The table below lists 13 crystals of two elements with their elastic constant C44, maximum zone-centre phonon frequency without LO shift and Young's modulus. All values were calculated with PET-OMat-S in UPET 0.3.1.

```
crystal     structure  C44 (GPa)  max. phonon at Γ, no LO shift (cm⁻¹)  Young's modulus (GPa)
Ni2Pd           P-3m1       71.0                                264.60                  202.6
Hf3P4           I-43d       58.2                                319.60                  158.7
ScAl        CsCl type       90.5                                277.90                  100.5
LiAg        CsCl type       27.5                                306.66                   32.4
Fe3Ni      Cu3Au type      146.6                                308.22                  167.5
Co3Pd      Cu3Au type      123.5                                236.00                  224.7
Zn4Ni           Im-3m       44.9                                290.98                   91.8
BePd        CsCl type       80.2                                361.18                  163.7
FeB2           P6/mmm       66.1                                825.77                  260.5
In2Pt    antifluorite       24.8                                127.17                   62.3
NbW         CsCl type       43.8                                229.13                  155.4
AlRh        CsCl type      107.3                                272.40                  238.7
AlIr        CsCl type      127.3                                278.89                  267.6
```

If you compare pairs of crystals, the one with the higher elastic constant C44 mostly also has the higher Young's modulus. Compare Fe3Ni with FeB2: Fe3Ni has a higher elastic constant C44 (146.6 GPa versus 66.1 GPa), and still its Young's modulus of 167.5 GPa is lower than the 260.5 GPa of FeB2.